The table lists the densities of states near the Fermi level of 11 crystals of space group Pm, calculated with r2SCAN in the unnamed plane-wave code. All structures had been relaxed with PBEsol prior to these calculations. Mean atomic masses are derived from the formulae and do not result from the calculations.

| crystal | DOS within 0.2 eV of the Fermi level (states/eV per atom) | mean atomic mass (u) |
|---|---|---|
| CoNi3Si2Ge2 | 0.262 | 55 |
| Ni2PtRuGe4 | 0.267 | 88 |
| PdPtSiGe | 0.231 | 101 |
| Ni2Pt2Si3Ge | 0.222 | 83 |
| ZrHfSiGe | 0.256 | 93 |
| CuAg5Sn2 | 0.246 | 105 |
| CuAg4PdSn2 | 0.290 | 105 |
| Zn3InAg3Sn | 0.311 | 94 |
| Ni4CuAgSn2 | 0.570 | 80 |
| CoRu | 1.191 | 80 |
| Ta3PtSi4 | 0.462 | 106 |

The data give no consistent trend linking mean atomic mass to density of states near the Fermi level. CoRu has the highest density of states near the Fermi level in the table (1.191 states/eV per atom), and Ni2Pt2Si3Ge has the lowest density of states near the Fermi level (0.222 states/eV per atom). Crystals that contain germanium (5 in total) show a mean density of states near the Fermi level of 0.248 states/eV per atom, compared with 0.512 states/eV per atom for the others.